Band gap, formation energy and volume per atom across a set of crystals that contain lanthanum

For this report, 9 crystals that contain lanthanum were studied. Their band gap, formation energy and volume per atom, as calculated with rSCAN in VASP, are shown in the table.

| crystal | band gap (eV) | formation energy (eV/atom) | volume per atom (Å³) |
|---|---|---|---|
| LaAl2 (cubic Laves) | 0.000 | -0.5569 | 22.4 |
| La2Be3As4 (P-6m2) | 0.000 | -0.7528 | 24.3 |
| LaTeF (P6_3mc) | 1.817 | -2.8840 | 28.1 |
| LaBiTe2F2 (P3m1) | 1.245 | -2.0124 | 27.5 |
| LaYBe3As4 (P-6m2) | 0.000 | -0.6953 | 23.0 |
| La2ScAlO6 (R-3) | 4.895 | -3.7785 | 12.0 |
| NaLi2LaSb2 (P-3m1) | 0.545 | -0.9985 | 24.7 |
| La2SnPbO6 (R-3) | 2.640 | -2.6450 | 15.9 |
| NaLaTi2O6 (Fm-3m) | 2.211 | -3.3517 | 11.6 |

Among these crystals, the formation energy is highest for LaAl2 (-0.5569 eV/atom) and lowest for La2ScAlO6 (-3.7785 eV/atom). As a rough trend, the formation energy is lower for crystals whose band gap is larger. La2SnPbO6 and LaTeF go against this tendency. La2SnPbO6 has the larger band gap of the two (2.640 eV against 1.817 eV), but its formation energy (-2.6450 eV/atom) is higher than that of LaTeF (-2.8840 eV/atom). For the crystals that contain oxygen, 3 in total, the mean formation energy is -3.2584 eV/atom. For the rest it is -1.3167 eV/atom.